This table holds the band gaps for 13 crystals that contain oxygen. None of it is measured: the numbers were computed with WC, using SIESTA. The crystal structures were relaxed beforehand with r2SCAN, not with the method used for these values. The mean atomic mass is not a calculated result. It follows directly from the formula.

```
crystal        structure  mean atomic mass (u)  band gap (eV)
Zr2WSiO8             R3m                  43.5          0.000
SrTiBi2O6         P4/mmm                  64.9          0.000
La2CuO4             Cmce                  57.9          0.000
BaTa2PbO6         P4/mmm                  80.2          0.000
TaO2              rutile                  71.0          0.000
Ca3HfTiO7           I4mm                  38.2          1.688
WSnO5                 Cm                  54.6          1.987
CaZnO2          I4_1/amd                  34.4          2.503
KHf2AlO6            Amm2                  51.9          2.599
ZrHfTi2O8           P422                  41.1          2.903
HfAl4Si2GeO14         Cm                  29.1          3.783
BaGeH2O4           I-42d                  34.5          4.321
Sr3Si6N2O12          P-3                  28.3          4.667
```

The band gap and the mean atomic mass mostly move in opposite directions here, with a few crystals out of step. For KHf2AlO6 and Ca3HfTiO7 the rule breaks down. The band gap is 2.599 eV for KHf2AlO6 and 1.688 eV for Ca3HfTiO7, while the mean atomic mass is 51.9 u for KHf2AlO6 and 38.2 u for Ca3HfTiO7, so the mean atomic mass of KHf2AlO6 is higher.